## Crystals of three elements: Debye temperature, elastic constant C11 and longitudinal speed of sound

We calculated the Debye temperature, elastic constant C11 and longitudinal speed of sound of 11 crystals of three elements. The method was CHGNet 0.3.0, and the program was the chgnet package.

```
crystal           structure  elastic Debye temperature (K)  C11 (GPa)  longitudinal speed of sound (km/s)
Mg2Cd3Se5             I-4m2                         139.69       57.8                                 3.6
Sr3BiAs               Pm-3m                         145.13       66.1                                 3.0
HfSO                  P2_13                         214.51      111.9                                 3.9
Fe3AsO7                 R3m                         379.96      117.0                                 5.6
ZrSO                  P2_13                         232.66      118.8                                 5.2
LaRh3B                Pm-3m                         190.73      210.0                                 4.3
MnGaCo2             Heusler                         338.07      228.1                                 5.4
TiNiO3                  R-3                         513.13      245.6                                 6.7
CeRh3B                Pm-3m                         209.17      271.2                                 4.9
SrNbO3     cubic perovskite                         437.16      281.8                                 6.5
Re2MoO9              P4/mmm                         546.39      510.4                                 7.3
```

The longitudinal speed of sound of Re2MoO9 is the highest in this set, at 7.3 km/s. At the other end, Sr3BiAs has a longitudinal speed of sound of 3.0 km/s. In this table, longitudinal speed of sound and Debye temperature mostly rise together. A few crystals may depart from this. The trend does not hold for Mg2Cd3Se5 and Sr3BiAs. Mg2Cd3Se5 has a higher longitudinal speed of sound than Sr3BiAs (3.6 km/s and 3.0 km/s). Its Debye temperature of 139.69 K is still lower than the 145.13 K of Sr3BiAs.